## Calculated lattice parameter c and volume per atom of crystals with the wurtzite structure

Here we compare 9 crystals with the wurtzite structure in terms of their lattice parameter c and volume per atom. The values were computed with PET-MAD-S 1.6, using UPET 0.3.1. Unlike the other columns, the mean atomic mass is not calculated but read off from the formula.

| crystal | mean atomic mass (u) | c (Å) | volume per atom (Å³) |
|---|---|---|---|
| BN | 12.41 | 4.209 | 5.9 |
| AlN | 20.49 | 4.983 | 10.4 |
| SiC | 20.05 | 5.053 | 10.4 |
| SnC | 65.36 | 5.834 | 16.1 |
| GaP | 50.35 | 6.341 | 20.2 |
| BeTe | 68.31 | 6.583 | 22.7 |
| InAs | 94.87 | 7.086 | 28.4 |
| GaSb | 95.74 | 7.141 | 28.9 |
| InSe | 96.90 | 8.781 | 30.9 |

There is a general tendency for the lattice parameter c to be larger where the volume per atom is larger.